For 8 crystals of space group P4mm we have calculated the density, formation energy and volume per atom with rev-vdW-DF2, using CP2K, and the results are collected in the following table.

```
crystal      density (g/cm³)  formation energy (eV/atom)  volume per atom (Å³)
CsSrBrCl2              3.200                      -2.428                38.532
Sr2H2BrCl              3.936                      -1.656                20.573
Ba2VSbN4               5.993                      -0.556                17.436
Nb2Mo2Si7Ge            6.183                      -0.353                14.479
Cd2TeSe                6.457                      -0.353                27.737
Ba2VBiN4               6.674                      -0.526                18.369
Ta2Mo2Si7Ge            7.888                      -0.320                14.439
W2Mo2Si7Ge             8.247                      -0.257                13.906
```

The volume per atom spans a range from 13.906 Å³ for W2Mo2Si7Ge up to 38.532 Å³ for CsSrBrCl2. On the whole, the volume per atom is smaller where the formation energy is higher. This is a tendency, not a strict law. The tendency does not hold for Cd2TeSe and Ba2VSbN4. Here the crystal with the higher formation energy, Cd2TeSe (-0.353 eV/atom against -0.556 eV/atom), has the larger volume per atom: 27.737 Å³ against 17.436 Å³. Averaged over the 3 crystals that contain molybdenum, the volume per atom comes to 14.275 Å³, compared with 24.529 Å³ for the rest.